Below are the minimum direct gap, electron affinity and ionisation energy of 8 films with (11-20) faces that contain nitrogen, obtained from PBE calculations in GPAW 26.7.0. Geometries come from a separate, earlier relaxation with PBEsol.

| crystal | crystal structure | film | minimum direct gap (eV) | electron affinity (eV) | ionisation energy (eV) |
|---|---|---|---|---|---|
| BN(11-20) | wurtzite | 12.7 Å | 4.328 | 2.669 | 6.687 |
| Y2ScGaN4(11-20) | – | 8 Å, Ga at the surface | 1.363 | 2.071 | 3.434 |
| Ga2AsN(11-20) | P3m1 | 5.4 Å | 1.013 | 4.401 | 4.982 |
| Al2PN(11-20) | R3m | 5.2 Å | 0.828 | 4.365 | 5.193 |
| MgTiIn2N4(11-20) | P-6m2 | 3.5 Å | 0.643 | 3.510 | 4.130 |
| B3PN2(11-20) | P3m1 | 6.9 Å | 0.641 | 4.443 | 4.696 |
| InN(11-20) | wurtzite | 10.6 Å | 0.480 | 4.900 | 5.308 |
| ZnGeN2(11-20) | R3m | 9.6 Å | 0.355 | 4.944 | 5.293 |

Among these crystals, the minimum direct gap is largest for BN(11-20) (4.328 eV) and smallest for ZnGeN2(11-20) (0.355 eV). The minimum direct gap broadly decreases as the electron affinity increases across the table. The trend does not hold for Ga2AsN(11-20) relative to MgTiIn2N4(11-20). The electron affinity is larger for Ga2AsN(11-20) (4.401 eV) than for MgTiIn2N4(11-20) (3.510 eV), while the minimum direct gap is larger for Ga2AsN(11-20) (1.013 eV) than for MgTiIn2N4(11-20) (0.643 eV).